## Computed data for films with (110) faces that contain oxygen: band gap and maximum atomic spin moment

We calculated the band gap and maximum atomic spin moment of 6 films with (110) faces that contain oxygen with r2SCAN in VASP 6.6.1. The table collects the results. Structural relaxation was carried out beforehand with PBEsol.

```
crystal	crystal structure	film	band gap (eV)	max. spin moment of an atom (μB)
MoSnO4(110)	I4_1md	4.7 Å	3.0	0.0
Ti8Cr4C3O3(110)	–	7 Å, Cr at the surface	0.0	3.1
Cd3Ni2O5(110)	–	9 Å, Ni at the surface	0.3	1.5
Cd3Cu2O5(110)	–	9 Å, Cu at the surface	0.2	0.6
Ti8V4C3O3(110)	–	7 Å, V at the surface	0.0	2.0
Ti8Mn4C3O3(110)	–	7 Å, Mn at the surface	0.0	3.7
```

Ti8Mn4C3O3(110) has the largest maximum atomic spin moment in the table (3.7 μB), and MoSnO4(110) has the smallest maximum atomic spin moment (0.0 μB). Where the maximum atomic spin moment is larger, the band gap is mostly smaller. Cd3Ni2O5(110) runs against this tendency: its maximum atomic spin moment is larger than that of Cd3Cu2O5(110) (1.5 μB vs. 0.6 μB), but its band gap is larger (0.3 eV vs. 0.2 eV). The mean maximum atomic spin moment is 2.9 μB for the 3 crystals that contain titanium and 0.7 μB for the others.